Films that contain gallium, electron affinity, band gap and ionisation energy

Values for electron affinity, band gap and ionisation energy of 8 films that contain gallium come from RPBE+D3 calculations run in GPAW. The crystal structures used here were relaxed with PBE first.

```
crystal          crystal structure                     film  electron affinity (eV)  band gap (eV)  ionisation energy (eV)
GaInAsN(11-20)                P3m1                    5.6 Å                   4.327            0.3                     4.6
Ga5Sb2As2P(100)               Imm2                    8.3 Å                   3.749            1.0                     4.8
Al2GaAs2P(010)                Imm2                   12.0 Å                   4.039            1.2                     5.2
Al2GaAsP2(010)                Imm2                    7.9 Å                   3.965            1.3                     5.2
AlGaInP3(11-20)               P3m1                    8.0 Å                   3.934            1.5                     5.4
Ga3InO6(100)                     –  12 Å, In at the surface                   4.473            2.1                     6.6
AlGa3O6(100)                     –  12 Å, Al at the surface                   4.158            2.5                     6.6
Ga2O3(100)                       –  12 Å, Ga at the surface                   4.782            2.1                     6.9
```

A larger band gap usually goes with a higher ionisation energy. One exception is AlGa3O6(100). Its band gap is larger than that of Ga2O3(100) (2.5 eV vs 2.1 eV), but its ionisation energy is lower (6.6 eV vs 6.9 eV).